For 12 films with (100) faces, the table reports the work function, density of states near the Fermi level and surface energy. These are calculated values: CP2K was used with PBE throughout.

```
crystal	crystal structure	film	work function (eV)	DOS within 0.2 eV of the Fermi level (states/eV per atom)	surface energy (J/m²)
WMoC2(100)	Imm2	8.8 Å	4.4	0.42	3.596
NbW2Mo2(100)	C2/m	19.6 Å	4.4	0.62	3.480
NbV(100)	Cmmm	8.0 Å	3.6	1.26	2.251
W3Si4Ge2(100)	Fmm2	6.9 Å	4.4	0.61	2.017
ScNi2Si2(100)	I4/mmm	7.6 Å	4.5	0.72	1.921
TiNb(100)	Cmmm	8.2 Å	3.5	1.33	1.902
TiPd(100)	Pmma	11.5 Å	4.2	1.44	1.730
TaWSi2Ge2(100)	C2/m	12.3 Å	4.2	0.55	1.710
HfNiSi2(100)	Pmn2_1	5.8 Å	4.3	0.60	1.444
ZrTiSi3Ge(100)	C2	4.4 Å	4.2	0.51	1.389
LaNiSi(100)	I4_1md	6.3 Å	3.4	0.81	1.321
TiPtSi2(100)	Pmn2_1	8.1 Å	4.5	0.49	1.081
```

Knowing the surface energy of a crystal in this set does not tell you much about its work function.